Computed density, formation energy, maximum zone-centre phonon frequency without LO shift and volume per atom for crystals that contain palladium

For 7 crystals that contain palladium, the density, formation energy, maximum zone-centre phonon frequency without LO shift and volume per atom given below were obtained from PBE calculations carried out in SIESTA. PBE usually gives volumes slightly larger than measured, and therefore densities that are slightly too low.

| crystal | structure | density (g/cm³) | formation energy (eV/atom) | max. phonon at Γ, no LO shift (cm⁻¹) | volume per atom (Å³) |
|---|---|---|---|---|---|
| ZnPd | P4/mmm | 9.9 | -0.5578 | 173 | 14.37 |
| Co2PdSi6 | I4/mmm | 5.2 | -0.3612 | 394 | 14.03 |
| FeCoNiPd | Pmmm | 9.4 | -0.0289 | 250 | 12.33 |
| NiPdTeSe | P3m1 | 8.0 | -0.1611 | 182 | 19.35 |
| MgPd | CsCl type | 6.7 | -0.7268 | 244 | 16.29 |
| PdPtBiSb | P3m1 | 11.6 | -0.2851 | 169 | 22.68 |
| PdPt4 | R-3m | 19.0 | -0.0148 | 191 | 15.51 |

Volume per atom and maximum zone-centre phonon frequency without LO shift are negatively correlated in this set: crystals whose volume per atom is larger mostly have a lower maximum zone-centre phonon frequency without LO shift. The trend does not hold for MgPd and ZnPd. Although the volume per atom of MgPd, 16.29 Å³, is larger than that of ZnPd, 14.37 Å³, the maximum zone-centre phonon frequency without LO shift of MgPd (244 cm⁻¹) is higher than that of ZnPd (173 cm⁻¹). The volume per atom ranges from 12.33 Å³ for FeCoNiPd to 22.68 Å³ for PdPtBiSb.